## Lattice parameters a computed for a set of crystals of space group I4mm that contain nitrogen

Below are calculated lattice parameters a for 6 crystals of space group I4mm that contain nitrogen. The method throughout is PET-MAD-S 1.6+D3(BJ), and the code is UPET 0.3.1. The mean atomic mass is not a calculated result. It follows directly from the formula.

```
crystal     mean atomic mass (u)  a (Å)
YScInN3                       48   3.32
ScAlInN3                      38   3.14
Sc3AlInN5                     35   3.14
YScAlN3                       34   3.24
ScAlGaN3                      31   3.03
Sc4Al2GaN7                    29   3.08
```

Of all the entries, YScInN3 has the largest lattice parameter a, at 3.32 Å, and ScAlGaN3 has the smallest, at 3.03 Å. If you sort by lattice parameter a, you will see the mean atomic mass climb along with it for most of the crystals, though not for every one. Take YScAlN3 (lattice parameter a 3.24 Å, mean atomic mass 34 u) and ScAlInN3 (lattice parameter a 3.14 Å, mean atomic mass 38 u). The first has the larger lattice parameter a, but its mean atomic mass is lower, which goes against the trend.